The table lists 9 crystals of space group P2_1. For each crystal it gives the formation energy, lattice parameter c, effective electron mass and shear modulus. All values were calculated with PBEsol in the unnamed code.

```
crystal    formation energy (eV/atom)  c (Å)  electron mass (mₑ)  shear modulus (GPa)
ZnH4SeN2                       -0.326  7.214               0.467                   14
ZnH4SN2                        -0.359  7.074               0.628                   17
Mg2SiSnN4                      -0.830  6.723               0.275                   78
Mg2SiGeN4                      -0.971  6.553               0.303                   93
SiCO4                          -1.858  6.199               0.590                   67
LuNbO4                         -3.145  5.306               1.760                   85
YNbO4                          -3.170  5.336               1.497                   79
ScTaO4                         -3.252  5.196               1.974                  100
YTaO4                          -3.278  5.337               1.394                   87
```

Crystals with a higher shear modulus mostly have a smaller lattice parameter c. This is a tendency, not a strict rule. Mg2SiGeN4 and YNbO4 go against this tendency. Mg2SiGeN4 has the higher shear modulus, 93 GPa against 79 GPa. Yet its lattice parameter c is larger, 6.553 Å against 5.336 Å. Mg2SiSnN4 has a shear modulus of 78 GPa, and YNbO4 one of 79 GPa. These are nearly equal. The lattice parameter c is 6.723 Å for Mg2SiSnN4 but 5.336 Å for YNbO4. Split the table by whether the crystals contain oxygen. The 5 that do have a mean shear modulus of 84 GPa. The rest have 50 GPa. The shear modulus ranges from 14 GPa to 100 GPa. The low end is ZnH4SeN2. The high end is ScTaO4. Not all of these crystals are known to be makeable. Calculations like these cannot decide that. Some exist only on paper.